For 6 point defects in crystals that contain nitrogen, we calculated the density of states near the Fermi level, change in volume per atom and substitution energy with PBEsol, using Quantum ESPRESSO, and collect the results in the following table.

| crystal | crystal structure | defect | DOS within 0.4 eV of the Fermi level (states/eV per atom) | change in volume (%) | substitution energy (eV) |
|---|---|---|---|---|---|
| TiN | rock salt | Rh-doped, cell of 32 atoms | 0.5 | 0.6 | 5.997 |
| MoN | P6_3/mmc | Sn-doped, cell of 32 atoms | 0.4 | 1.7 | 4.288 |
| ZrNbCN | P4/mmm | B-doped, +3.6% biaxial strain in the (001) plane, cell of 32 atoms | 0.4 | 0.2 | −0.052 |
| ZrN | rock salt | H-doped, cell of 32 atoms | 0.3 | −0.1 | 2.725 |
| HfN | rock salt | Se-doped, cell of 32 atoms | 0.3 | 4.4 | 5.208 |
| YSc2N3 | P-3m1 | Ge-doped, cell of 24 atoms | 0.2 | 5.4 | 6.343 |

Looking down the table, one sees that the substitution energy mostly follows the change in volume per atom: crystals with a larger change in volume per atom usually have a higher substitution energy. Sn-doped MoN is an exception to this trend: its change in volume per atom is larger than that of Rh-doped TiN (1.7 % against 0.6 %), yet its substitution energy is lower (4.288 eV against 5.997 eV). Of all entries, Ge-doped YSc2N3 shows the largest change in volume per atom, at 5.4 %, while H-doped ZrN shows the smallest change in volume per atom, at −0.1 %. The energies listed are for neutral defects, where atoms are exchanged with the pure elements.